# A look at formation energy and volume per atom in crystals that contain iridium

The following table brings together 9 crystals that contain iridium, with formation energy and volume per atom for each, as calculated with PET-MAD-S 1.6 in the program UPET.

```
crystal             formation energy (eV/atom)  volume per atom (Å³)
Al2RhIr (P4/mmm)                         -1.10                  13.4
GaIr (CsCl type)                         -0.44                  13.8
VIr3 (Cu3Au type)                        -0.52                  13.9
ThLaIr6B4 (P6/mmm)                       -0.73                  13.9
LiIr2Sn (Heusler)                        -0.25                  14.6
IrW (P4/mmm)                             -0.25                  15.0
Ti7Ir (Pm-3)                             -0.25                  16.4
IrTe2 (CdI2 type)                        -0.31                  24.7
Rb4AuIrC4 (P-3m1)                         0.03                  26.2
```

As a rule, crystals with a larger volume per atom here also have a higher formation energy, though the pattern is not without exceptions. The comparison between IrTe2 and LiIr2Sn breaks the pattern. The volume per atom is 24.7 Å³ for IrTe2 and 14.6 Å³ for LiIr2Sn, but the formation energy of IrTe2, -0.31 eV/atom, is lower than the -0.25 eV/atom found for LiIr2Sn.